For 10 point defects in crystals that contain oxygen, we calculated the maximum atomic spin moment and maximum gap near the Fermi level with MS-B86bl in VASP, and the results are collected in the table below. For the geometries, we relied on an earlier relaxation with r2SCAN.

| crystal | crystal structure | defect | max. spin moment of an atom (μB) | max. gap near the Fermi level (eV) |
|---|---|---|---|---|
| TaInO4 | P2/c | Ir-doped, cell of 24 atoms | 1.08 | 1.67 |
| ScVO4 | I4_1/a | Cd-doped, cell of 24 atoms | 0.61 | 1.45 |
| SrWO4 | I4_1/a | Lu-doped, cell of 24 atoms | 0.54 | 3.77 |
| Si2N2O | Cmc2_1 | Rh-doped, cell of 30 atoms | 0.54 | 2.73 |
| LiNbO3 | R3c | 12.5% Si | 0.40 | 3.09 |
| Ca2SnO4 | Pbam | Cd-doped, cell of 28 atoms | 0.26 | 2.22 |
| Sr4SnO6 | R-3c | Sb-doped, cell of 44 atoms | 0.23 | 2.71 |
| Sr3GeO5 | P-43m | Al-doped, cell of 36 atoms | 0.19 | 3.24 |
| Mg2GeO4 | spinel | B-doped, cell of 56 atoms | 0.18 | 3.40 |
| SiO2 | I-42d | Ga-doped, cell of 48 atoms | 0.13 | 6.19 |

Among the crystals listed, the largest maximum gap near the Fermi level is found for Ga-doped SiO2, at 6.19 eV, while Cd-doped ScVO4 has the smallest, at 1.45 eV. Crystals with a larger maximum gap near the Fermi level tend to have a smaller maximum atomic spin moment. For Lu-doped SrWO4 and Sb-doped Sr4SnO6, the trend does not hold: the maximum gap near the Fermi level is 3.77 eV for Lu-doped SrWO4 and 2.71 eV for Sb-doped Sr4SnO6, whereas the maximum atomic spin moment is 0.54 μB and 0.23 μB, respectively, so the maximum atomic spin moment of Lu-doped SrWO4 is larger.